### Change in volume per atom and distance to the site's neighbours for a set of point defects in crystals that contain carbon

This table covers 7 point defects in crystals that contain carbon. The change in volume per atom and distance to the site's neighbours shown for each were calculated with PET-OMat-S, with UPET as the code.

| crystal | crystal structure | defect | change in volume (%) | mean distance to neighbours (Å) |
|---|---|---|---|---|
| SiC | P6_3mc | 3.12% B | 0.7 | 1.9414 |
| Hf2Ta3Nb3C8 | Cm | 6.25% O | 0.1 | 2.3604 |
| C | R-3m | 3.12% P, +0.5% biaxial strain in the (111) plane | 1.5 | 1.7044 |
| TiMoC2 | R-3m | N-doped, cell of 28 atoms | 0.0 | 2.2315 |
| Ti2CN | R-3m | 25% W | 1.4 | 2.1765 |
| Ti2InC | P6_3/mmc | Mg-doped, cell of 32 atoms | 0.1 | 3.1055 |
| TiSiC2 | R3m | Zr-doped, cell of 28 atoms | 1.8 | 2.1529 |

As a rule of thumb for this table, the larger the change in volume per atom, the smaller the distance to the site's neighbours, although the trend is not strict. One exception is Mg-doped Ti2InC compared with N-doped TiMoC2: Mg-doped Ti2InC has the larger change in volume per atom of the two (0.1 % against 0.0 %), yet its distance to the site's neighbours is larger (3.1055 Å against 2.2315 Å). The largest distance to the site's neighbours in the table belongs to Mg-doped Ti2InC (3.1055 Å), and the smallest to C with 3.12% P (1.7044 Å).